Table of minimum direct gap and electron affinity for films with (010) faces

The table below lists the minimum direct gap and electron affinity I have calculated so far for 10 films with (010) faces, using HSE06@PBE in GPAW. All structures were relaxed beforehand with PBEsol, and I kept them fixed for the calculations reported here.

```
crystal          crystal structure    film  minimum direct gap (eV)  electron affinity (eV)
Ge4SnTe5(010)                   Cm   8.4 Å                      0.9                   3.807
MgSiP2(010)                 Pna2_1  12.1 Å                      2.5                   3.689
ZnCd2Te3(010)                 Imm2  20.2 Å                      1.9                   3.654
Al2In3SbP4(010)                 Cm   4.1 Å                      2.3                   3.614
GaAlN2(010)                     Cm   4.7 Å                      2.9                   3.447
CaZrS3(010)                   Pnma   3.7 Å                      3.5                   3.437
LiC(010)                      Immm  12.1 Å                      4.1                   3.182
AlH3(010)                     Pnnm  11.0 Å                      4.1                   2.985
MgSiN2(010)                 Pna2_1  16.2 Å                      4.6                   2.079
LaYO3(010)                    C2/m   3.8 Å                      4.3                   1.193
```

On the whole, a smaller electron affinity is mostly found in the crystals whose minimum direct gap is larger. The trend fails for MgSiP2(010) and ZnCd2Te3(010). MgSiP2(010) leads in minimum direct gap, 2.5 eV to 1.9 eV, and yet its electron affinity of 3.689 eV is larger than the 3.654 eV of ZnCd2Te3(010). The minimum direct gap ranges from 0.9 eV for Ge4SnTe5(010) to 4.6 eV for MgSiN2(010).